Here you will find calculated values of the density and mean nearest-neighbour distance for 8 crystals of space group Cm. The calculations were done with PET-OMAD-S in UPET 0.3.1. The mean atomic mass needs no calculation. It is given by the formula of each crystal.

| crystal | mean atomic mass (u) | density (g/cm³) | mean nearest-neighbour distance (Å) |
|---|---|---|---|
| Si4GeC5 | 24.50 | 3.825 | 1.89 |
| Mg3ZnSe3S | 50.91 | 3.483 | 2.46 |
| Ga2InBi2As | 124.52 | 6.837 | 2.59 |
| Mg4Te2SeS | 57.93 | 3.378 | 2.56 |
| MgPb4Se2S3 | 110.72 | 7.300 | 2.79 |
| Sc4InBN6 | 32.46 | 4.808 | 1.96 |
| AlInAsP | 61.92 | 4.292 | 2.44 |
| AlGa3As2P2 | 55.99 | 4.335 | 2.38 |

The largest mean nearest-neighbour distance in the table belongs to MgPb4Se2S3, at 2.79 Å. The smallest belongs to Si4GeC5, at 1.89 Å. The mean atomic mass and the mean nearest-neighbour distance tend to go together in this table: a higher mean atomic mass usually comes with a larger mean nearest-neighbour distance. Compare Ga2InBi2As with MgPb4Se2S3. Although Ga2InBi2As has the higher mean atomic mass (124.52 u, against 110.72 u for MgPb4Se2S3), its mean nearest-neighbour distance of 2.59 Å is smaller than the 2.79 Å of MgPb4Se2S3.